## Calculated density, effective electron mass, volume per atom and band gap for crystals of space group Imm2

With r2SCAN in VASP, the density, effective electron mass, volume per atom and band gap were calculated for 18 crystals of space group Imm2. The results are listed in the table.

| crystal | density (g/cm³) | electron mass (mₑ) | volume per atom (Å³) | band gap (eV) |
|---|---|---|---|---|
| In3As2P | 5.3 | 0.027 | 27.538 | 0.4 |
| BaSrPb2O6 | 7.9 | 0.436 | 15.400 | 0.5 |
| Cd2HgSeS2 | 5.9 | 0.081 | 26.793 | 0.7 |
| Mg5ZnCdSe7 | 4.9 | 0.380 | 20.598 | 0.8 |
| CsRbPdBr5F | 4.3 | 0.712 | 31.991 | 0.8 |
| Al2GaSbP2 | 3.7 | 0.203 | 23.071 | 1.1 |
| Sc3AlN4 | 3.6 | 0.486 | 12.597 | 1.3 |
| MgZn2Hg2S5 | 5.3 | 0.169 | 22.537 | 1.4 |
| Lu4Cu4Se7S | 6.3 | 0.274 | 25.372 | 1.5 |
| As3N5 | 5.4 | 0.260 | 11.364 | 1.6 |
| Al2InAs3 | 4.4 | 0.101 | 24.541 | 1.6 |
| Zn2CdWO6 | 5.7 | 0.453 | 15.128 | 1.7 |
| Na2Bi2SO3 | 5.6 | 0.673 | 20.147 | 1.9 |
| TiSi2GeO8 | 4.8 | 1.506 | 8.854 | 2.3 |
| SrGe6N8 | 5.2 | 0.891 | 13.624 | 3.4 |
| MgSc2HfO6 | 5.4 | 0.948 | 11.938 | 3.6 |
| NaLaZr2O6 | 5.4 | 1.011 | 13.525 | 4.3 |
| Mg2SiH2O5 | 2.3 | 0.473 | 11.504 | 5.1 |

At the top of the range in density stands BaSrPb2O6, with 7.9 g/cm³. At the bottom stands Mg2SiH2O5, with 2.3 g/cm³. In this table, no clear relation is seen between band gap and density. Calculations of this kind do not show whether all of these crystals can be made. Some of them exist only on paper.